This table holds 8 crystals that contain manganese. Its columns give the net spin moment per atom and Fermi velocity. All values came from WC calculations in FLEUR. The crystal structures had been relaxed with r2SCAN before these calculations.

```
crystal   structure  net moment per atom (μB)  mean Fermi velocity (×10⁵ m/s)
Mn2FeCo      P4/mmm                       1.8                            2.27
Mn2CoNi      P4/mmm                       2.2                            2.47
Mn2CoPt      P4/mmm                       2.2                            3.44
MnNiPdPt       P2/m                       1.3                            3.83
MnAl2        P4/mmm                       0.4                            3.90
MnIn2        P4/mmm                       0.9                            3.92
MnB2         P6/mmm                       0.7                            3.98
MnGa2        P4/mmm                       0.5                            4.21
```

We saw a tendency in the table. Where the net spin moment per atom was larger, the Fermi velocity was mostly lower. An exception appeared with MnB2. Its net spin moment per atom of 0.7 μB exceeded the 0.4 μB of MnAl2. Its Fermi velocity of 3.98 ×10⁵ m/s was nonetheless higher than that of MnAl2, which was 3.90 ×10⁵ m/s. We followed one group downward: MnAl2 0.4 μB, MnGa2 0.5 μB, MnIn2 0.9 μB. The net spin moment per atom grew at each step.